For 10 crystals that contain scandium, the mean nearest-neighbour distance and minimum direct gap below were calculated with PBEsol in Quantum ESPRESSO. No calculation enters the mean atomic mass, which follows from the formula.

\begin{tabular}{lrrrr}
\hline
crystal & structure & mean nearest-neighbour distance (Å) & minimum direct gap (eV) & mean atomic mass (u) \\
\hline
ScAl2BN4 & Pm & 1.76 & 2.5 & 21 \\
ScNbO4 & P-4m2 & 2.00 & 2.2 & 34 \\
Sc3GaO6 & R3 & 2.01 & 4.4 & 30 \\
ScGaInN3 & Cm & 2.03 & 1.4 & 45 \\
LaScO3 & cubic perovskite & 2.18 & 2.8 & 46 \\
Na3ScF6 & Fm-3m & 2.20 & 5.7 & 23 \\
ScBiO3 & P6\_3/mmc & 2.23 & 1.8 & 60 \\
CsRb2ScF6 & I4/m & 2.26 & 6.3 & 46 \\
Sc2Al2GaP5 & Imm2 & 2.40 & 1.1 & 37 \\
ScAlGa2Se6 & R3 & 2.53 & 0.8 & 69 \\
\hline
\end{tabular}

Mean atomic mass and mean nearest-neighbour distance mostly rise together here. LaScO3 runs against this: its mean atomic mass is higher than that of Sc2Al2GaP5 (46 u against 37 u), but its mean nearest-neighbour distance is smaller (2.18 Å against 2.40 Å). Likewise, ScNbO4 has a higher mean atomic mass than Na3ScF6 (34 u against 23 u), while its mean nearest-neighbour distance is smaller: 2.00 Å against 2.20 Å. The mean nearest-neighbour distance is largest for ScAlGa2Se6 (2.53 Å) and smallest for ScAl2BN4 (1.76 Å).